For 11 films with (100) faces, the following table gives the electron affinity and minimum direct gap as calculated with r2SCAN+SOC in the unnamed code. The crystal structures had been relaxed beforehand with r2SCAN.

| crystal | crystal structure | film | electron affinity (eV) | minimum direct gap (eV) |
|---|---|---|---|---|
| LaBC(100) | I4mm | 8.0 Å | 1.3 | 0.801 |
| YAl2N3(100) | P2_1/m | 11.1 Å | 2.6 | 0.376 |
| LaHS(100) | P4/nmm | 4.1 Å | 2.7 | 3.179 |
| BaZn2P2(100) | I4/mmm | 5.9 Å | 3.5 | 0.310 |
| Cu2SiTe3(100) | Imm2 | 4.2 Å | 3.9 | 0.884 |
| ThSbTe(100) | P4/nmm | 8.8 Å | 3.9 | 0.586 |
| Y4ScAs5(100) | I4/m | 9.0 Å | 3.9 | 0.549 |
| Cu2GeS3(100) | Imm2 | 3.7 Å | 4.0 | 1.053 |
| CuAsS(100) | Pnma | 11.3 Å | 4.1 | 0.390 |
| Cu2SnTe3(100) | Imm2 | 4.3 Å | 4.2 | 0.472 |
| Ag2S(100) | P4_32_12 | 4.5 Å | 4.3 | 0.787 |

In this table, the electron affinity and the minimum direct gap show no clear relation to each other. On average, the minimum direct gap is 1.352 eV for the 4 crystals that contain sulfur and 0.568 eV for the rest.